The following table gathers calculated minimum direct gaps for 14 crystals of three elements. The calculations were performed in FLEUR MaX-R8.1 at the LDA level. The calculations start from structures that had been relaxed with r2SCAN+D3(BJ). The mean atomic mass depends only on the formula and is therefore not a calculated quantity.

```
crystal   structure  minimum direct gap (eV)  mean atomic mass (u)
BiSbTe3         R3m                      0.2                   143
ZnIn2S4         R3m                      0.2                    60
InCuBr4        C2/m                      0.4                    83
ZrSeS          C2/m                      0.6                    67
GeSn2Se6      P-31m                      0.6                    87
HgPbSe2         R3m                      0.7                   141
Sn3Se4S2      P-3m1                      0.8                    82
HfPtS4         P2/m                      0.8                    84
Sn3Se2S4        P-1                      1.1                    71
Al2TeSe       P-3m1                      1.2                    65
WTeS            R3m                      1.5                   114
W2MoS6         P3m1                      1.5                    73
BiSBr          Pnma                      1.8                   107
ZnGe2H6      P2_1/c                      2.6                    24
```

The minimum direct gap does not appear to follow the mean atomic mass in any consistent way here.